Crystals of space group P4mm that contain sulfur: effective electron mass, minimum direct gap and lattice parameter a

The table below gives the effective electron mass, minimum direct gap and lattice parameter a of 10 crystals of space group P4mm that contain sulfur, calculated with PBEsol in VASP.

| crystal | electron mass (mₑ) | minimum direct gap (eV) | a (Å) |
|---|---|---|---|
| WSO6 | 1.93 | 1.4 | 4.85 |
| BaSrCu2S2F2 | 0.51 | 1.7 | 3.97 |
| Sr2Cu2SeSF2 | 0.28 | 1.5 | 3.96 |
| SrHfS3 | 0.23 | 1.1 | 4.91 |
| BaHfS3 | 0.21 | 0.9 | 4.94 |
| CsNa2CuS2 | 0.21 | 0.6 | 4.90 |
| Li2Mg2CS | 0.21 | 1.3 | 3.99 |
| Na2Mg2CS | 0.17 | 0.9 | 4.08 |
| Na2Zn2CS | 0.16 | 1.0 | 3.79 |
| Mg2Ag2CS | 0.12 | 0.4 | 4.08 |

In most cases, going to a crystal with a larger minimum direct gap also brings a larger effective electron mass. A counterexample is Na2Zn2CS, which has a larger minimum direct gap than CsNa2CuS2 (1.0 eV against 0.6 eV) and still an effective electron mass that is smaller (0.16 mₑ against 0.21 mₑ).

Keep in mind that such calculations say nothing about whether every one of these crystals can actually be made, and some are known only on paper.